Each of the 7 point defects in crystals that contain chlorine in the table has its maximum gap near the Fermi level, distance to the site's neighbours and change in volume per atom from a calculation with GFN1-xTB, run in tblite.

```
crystal	crystal structure	defect	max. gap near the Fermi level (eV)	mean distance to neighbours (Å)	change in volume (%)
Ag3Br2Cl	P-3m1	Zn-doped, cell of 24 atoms	1.175	2.898	0.4
Ag4Br3Cl	Pm-3m	Li-doped, cell of 32 atoms	1.617	2.758	-1.4
Ag2BrCl	R-3m	12.5% Zn, −1.5% biaxial strain in the (0001) plane	1.163	2.894	0.5
CuAg3Cl4	P-43m	Zn-doped, cell of 32 atoms	1.852	2.295	0.5
CuCl	zinc blende	Br-doped, cell of 32 atoms	1.776	2.519	0.9
AgCl	R-3m	6.25% S, −3% biaxial strain in the (111) plane	1.495	2.595	-0.5
MgAg6Cl8	Fm-3m	S-doped, cell of 30 atoms	1.594	2.613	-1.2
```

The largest distance to the site's neighbours belongs to Zn-doped Ag3Br2Cl (2.898 Å), the smallest distance to the site's neighbours to Zn-doped CuAg3Cl4 (2.295 Å). In general, the maximum gap near the Fermi level is smaller where the distance to the site's neighbours is larger, though not in every case.

The tendency does not hold for Li-doped Ag4Br3Cl and AgCl with 6.25% S. The distance to the site's neighbours of Li-doped Ag4Br3Cl is larger (2.758 Å against 2.595 Å), but its maximum gap near the Fermi level is larger (1.617 eV against 1.495 eV). A mean distance to the site's neighbours of 2.850 Å holds for the 3 crystals that contain bromine, against 2.506 Å for the rest.